### Results for crystals of two elements: shear modulus and volume per atom

For 18 crystals of two elements, the shear modulus and volume per atom were calculated with PET-OMat-S in UPET 0.3.1. The results are given below.

```
crystal,shear modulus (GPa),volume per atom (Å³)
Na5Li3 (Im-3m),3.44,30.484
PbTe (rock salt),17.68,35.491
Ag2F (CdI2 type),18.98,15.461
Al7Ag (Fm-3m),21.43,16.624
AlAg7 (Fm-3m),25.16,17.480
NaGe5 (P-42_1m),27.66,21.657
LaGa3 (Cu3Au type),28.41,22.453
TaP (P-62m),38.59,17.967
MgF2 (P6_3/mmc),41.48,13.531
NbMo (Cmm2),56.72,16.958
Fe4Ni (Fmmm),58.86,11.415
Fe3Ni (Fm-3m),61.21,11.486
Mn3Ge (Cu3Au type),69.46,12.220
Ni3Pd (R-3m),80.00,12.086
Al2Ru (Pnma),81.71,14.127
Sn3N4 (Fd-3m),94.45,13.629
CoSi (P2_13),116.12,10.859
WMo (Cmmm),129.07,15.984
```

As a rule, the volume per atom falls as the shear modulus rises, although individual crystals deviate. WMo is an exception to this: its shear modulus is higher than that of Fe4Ni (129.07 GPa against 58.86 GPa), yet its volume per atom is larger (15.984 Å³ against 11.415 Å³). A further case concerns TaP and Ag2F. Here TaP has the higher shear modulus, 38.59 GPa against 18.98 GPa for Ag2F, and its volume per atom (17.967 Å³) is still larger than that of Ag2F (15.461 Å³). Across the table, PbTe is at the top end of the volume per atom range with 35.491 Å³, and CoSi is at the bottom end with 10.859 Å³. Of the crystals listed, 3 contain nickel. Their mean volume per atom is 11.662 Å³, while the others average 18.328 Å³.